## Calculation of formation energy, volume per atom and density for crystals that contain titanium

The table lists the formation energy, volume per atom and density of 9 crystals that contain titanium, as calculated with PBEsol in GPAW.

| crystal | formation energy (eV/atom) | volume per atom (Å³) | density (g/cm³) |
|---|---|---|---|
| Ti3Ni (Cu3Au type) | -0.0910 | 14.63 | 5.74 |
| TiAl12 (Im-3) | -0.0735 | 16.88 | 2.81 |
| Ti3WSi4 (Pmmm) | -0.4499 | 14.22 | 6.42 |
| Ti4Pb2ClO9F (Cm) | -2.6147 | 13.47 | 5.83 |
| ZrTi3Nb2N6 (P4/mmm) | -1.6580 | 10.16 | 6.87 |
| Ti4SiGe3 (Pmm2) | -0.4471 | 17.13 | 5.30 |
| Zr2HfTiSi4 (P2_1) | -0.9328 | 16.52 | 6.55 |
| PbTiO3 (R3m) | -2.3585 | 12.34 | 8.16 |
| Ti4IrW3Si8 (Pm) | -0.4474 | 14.16 | 8.50 |

Of all entries, Ti4SiGe3 has the largest volume per atom, at 17.13 Å³, while ZrTi3Nb2N6 has the smallest, at 10.16 Å³. Crystals with a higher formation energy tend to have a larger volume per atom as well.

This tendency is not followed by ZrTi3Nb2N6 and Ti4Pb2ClO9F. Although ZrTi3Nb2N6 has the higher formation energy (-1.6580 eV/atom, compared with -2.6147 eV/atom for Ti4Pb2ClO9F), its volume per atom of 10.16 Å³ is smaller than the 13.47 Å³ of Ti4Pb2ClO9F. For the 4 entries that contain silicon, the mean volume per atom comes to 15.51 Å³. The other entries give a mean of 13.50 Å³. For Ti3WSi4 and Ti4SiGe3, the formation energies of -0.4499 eV/atom and -0.4471 eV/atom are close, whereas the volumes per atom, 14.22 Å³ and 17.13 Å³, are not.

It is not shown by calculations of this kind whether all of these crystals can be made, and some of them exist only on paper.